Calculated static permittivity, electronic permittivity and density for 8 crystals of three elements follow. Method: PBE, program: VASP.

```
crystal  structure  static relative permittivity  electronic relative permittivity  density (g/cm³)
Si2CO6          C2                             6                               2.7              2.8
LiAgCl2     Pmn2_1                             6                               3.1              3.2
Al4As3P         Cm                            11                               9.2              3.3
LiInS2       I-42d                             8                               5.0              3.3
Sc2AlN3      I-4m2                            12                               6.2              3.3
NaAgCl2     P4/mmm                            11                               3.7              3.7
YAlO3     P6_3/mmc                            16                               3.8              4.5
SrHfO3      I4/mcm                            39                               4.4              7.5
```

Density is highest for SrHfO3, at 7.5 g/cm³, and lowest for Si2CO6, at 2.8 g/cm³. The table shows a tendency for density to follow static permittivity. Crystals with a higher static permittivity mostly have a higher density. Sc2AlN3 and NaAgCl2 break the pattern. Static permittivity: 12 for Sc2AlN3, 11 for NaAgCl2. Density: 3.3 g/cm³ for Sc2AlN3, 3.7 g/cm³ for NaAgCl2, so the density of Sc2AlN3 is lower.